# Crystals of space group P-6m2: density of states near the Fermi level and Fermi velocity

None of the numbers in this table were measured. They are the density of states near the Fermi level and Fermi velocity of 7 crystals of space group P-6m2, computed with revPBE in Quantum ESPRESSO 7.5. The atomic positions and cell shapes come from an earlier relaxation with PBEsol, a different method from the one used for the values themselves. The mean atomic mass in the table is not a result of the calculations. It follows directly from the chemical formula.

| crystal | DOS within 0.2 eV of the Fermi level (states/eV per atom) | mean Fermi velocity (×10⁵ m/s) | mean atomic mass (u) |
|---|---|---|---|
| Ti2V | 1.40 | 2.1 | 48.89 |
| FeCo2Ni | 1.05 | 2.6 | 58.10 |
| Sc2V | 1.03 | 2.7 | 46.95 |
| Hf2V | 1.00 | 2.8 | 135.97 |
| MgCuO2 | 0.44 | 3.0 | 29.96 |
| FeNiPt2 | 1.05 | 3.1 | 126.17 |
| FeNiIr2 | 1.06 | 3.3 | 124.74 |

Of all the crystals in the table, Ti2V has the highest density of states near the Fermi level, at 1.40 states/eV per atom, and MgCuO2 has the lowest, at 0.44 states/eV per atom. Knowing the density of states near the Fermi level of a crystal here tells us little about its mean atomic mass. On average, the density of states near the Fermi level is 1.14 states/eV per atom for the 3 crystals that contain vanadium and 0.90 states/eV per atom for the remaining ones. FeCo2Ni and FeNiIr2 are a near match in density of states near the Fermi level (1.05 states/eV per atom and 1.06 states/eV per atom) but not in mean atomic mass, which is 58.10 u for FeCo2Ni and 124.74 u for FeNiIr2.